Calculated net spin moments per atom of crystals of space group I-42m

For 8 crystals of space group I-42m, net spin moments per atom were calculated with LDA using GPAW 26.7.0. The results are given below. All structures were first relaxed with PBEsol and then used as input. Mean atomic masses are derived from the formulas, not from the calculations.

```
crystal	mean atomic mass (u)	net moment per atom (μB)
LaAl2FeO6	34.47	0.500
CoCu2SiS4	42.79	0.000
Na2FeSnS4	43.60	0.000
MnAg2SnS4	64.70	0.605
FeCu2SnSe4	77.19	0.000
MnAg2GeSe4	82.40	0.622
MnAg2GeTe4	106.71	0.570
MnIn2SnTe4	114.21	0.000
```

Within this set, mean atomic mass does not follow net spin moment per atom in any clear way. Of the crystals listed, 3 contain silver. Their mean net spin moment per atom is 0.599 μB, against 0.100 μB for the others.